This page collects calculated distance to the site's neighbours and change in volume per atom for 12 chlorine-doped crystals. The calculations used PET-OMat-S in UPET.

| crystal | crystal structure | defect | mean distance to neighbours (Å) | change in volume (%) |
|---|---|---|---|---|
| PtSnTe2S2 | Cm | Cl-doped, cell of 24 atoms | 2.816 | -0.3 |
| Se | P3_121 | Cl-doped, −0.8% biaxial strain in the (0001) plane, cell of 27 atoms | 2.672 | 0.8 |
| NaBr | rock salt | Cl-doped, cell of 32 atoms | 2.936 | -0.9 |
| CoSO4 | Cmcm | Cl-doped, cell of 36 atoms | 2.108 | 6.4 |
| Zr2CN | R-3m | Cl-doped, cell of 32 atoms | 2.526 | 2.2 |
| Cs2SnI4Br2 | I4/mmm | Cl-doped, cell of 36 atoms | 2.505 | -0.3 |
| NbVCN | R3m | Cl-doped, cell of 28 atoms | 2.537 | 4.4 |
| Mg2ZnO3 | P-3m1 | Cl-doped, cell of 24 atoms | 2.424 | 8.3 |
| ZrHfN2 | P-1 | Cl-doped, cell of 32 atoms | 2.550 | 3.3 |
| GaAgSe2 | I-42d | Cl-doped, cell of 32 atoms | 2.908 | 1.2 |
| Ge2SnTe2Se | P3m1 | Cl-doped, cell of 24 atoms | 3.077 | 0.6 |
| HfTiN2 | P4/mmm | Cl-doped, +2% biaxial strain in the (001) plane, cell of 32 atoms | 2.436 | 1.2 |

The largest distance to the site's neighbours in the table belongs to Cl-doped Ge2SnTe2Se, at 3.077 Å. The smallest belongs to Cl-doped CoSO4, at 2.108 Å. The change in volume per atom and the distance to the site's neighbours tend to move in opposite directions.

The tendency does not hold for Cl-doped GaAgSe2 compared with Cl-doped Cs2SnI4Br2. Cl-doped GaAgSe2 has the larger change in volume per atom, 1.2 % against -0.3 %. Its distance to the site's neighbours of 2.908 Å is still larger than the 2.505 Å of Cl-doped Cs2SnI4Br2. Averaged over the 3 crystals that contain selenium, the distance to the site's neighbours is 2.886 Å. For the rest it is 2.538 Å.